### Computed density of states near the Fermi level, Fermi velocity and volume per atom for a set of elemental crystals

Below are 8 elemental crystals with their density of states near the Fermi level, Fermi velocity and volume per atom. Every value comes from a PBE+D4 calculation in VASP.

| crystal | structure | DOS within 0.2 eV of the Fermi level (states/eV per atom) | mean Fermi velocity (×10⁵ m/s) | volume per atom (Å³) |
|---|---|---|---|---|
| S | R-3m | 0.4 | 14.967 | 16.5 |
| S | Pm-3m | 0.5 | 14.882 | 16.5 |
| Na | bcc | 0.5 | 10.734 | 36.3 |
| Ca | fcc | 1.3 | 3.770 | 41.6 |
| Sr | bcc | 1.2 | 2.910 | 51.8 |
| K | bcc | 0.7 | 8.466 | 70.5 |
| Rb | bcc | 0.9 | 7.352 | 86.6 |
| Cs | bcc | 1.3 | 5.373 | 111.5 |

The density of states near the Fermi level and the volume per atom tend to rise together: a higher density of states near the Fermi level usually comes with a larger volume per atom. The tendency does not hold for Ca and Rb. The density of states near the Fermi level of Ca is higher (1.3 states/eV per atom against 0.9 states/eV per atom), but its volume per atom is smaller (41.6 Å³ against 86.6 Å³).